Table of formation energy, bulk modulus and density for crystals of space group Cmcm

Below are the formation energy, bulk modulus and density of 6 crystals of space group Cmcm. These were computed, not measured. We used LDA as run in VASP.

| crystal | formation energy (eV/atom) | bulk modulus (GPa) | density (g/cm³) |
|---|---|---|---|
| AgAuS | 0.0367 | 50.5 | 9.874 |
| CuAgS | −0.1364 | 63.2 | 6.637 |
| LiAgS | −0.6695 | 24.7 | 4.761 |
| VGaO4 | −2.4622 | 109.4 | 4.584 |
| VAlO4 | −2.9767 | 120.3 | 3.745 |
| B3P2N | −0.3492 | 92.3 | 2.336 |

AgAuS had the highest formation energy in the table, 0.0367 eV/atom. VAlO4 had the lowest, −2.9767 eV/atom. We saw a tendency in the table. Where the formation energy was higher, the bulk modulus was mostly lower. Compare CuAgS with LiAgS. The formation energy of CuAgS was −0.1364 eV/atom, that of LiAgS was −0.6695 eV/atom. The bulk modulus came to 63.2 GPa and 24.7 GPa. So the bulk modulus of CuAgS was higher, against the tendency. The mean formation energy was −0.2564 eV/atom for the 3 crystals that contain sulfur. It was −1.9294 eV/atom for all other crystals.

With LDA, volumes tend to be a little too small. So densities tend to be a little too high.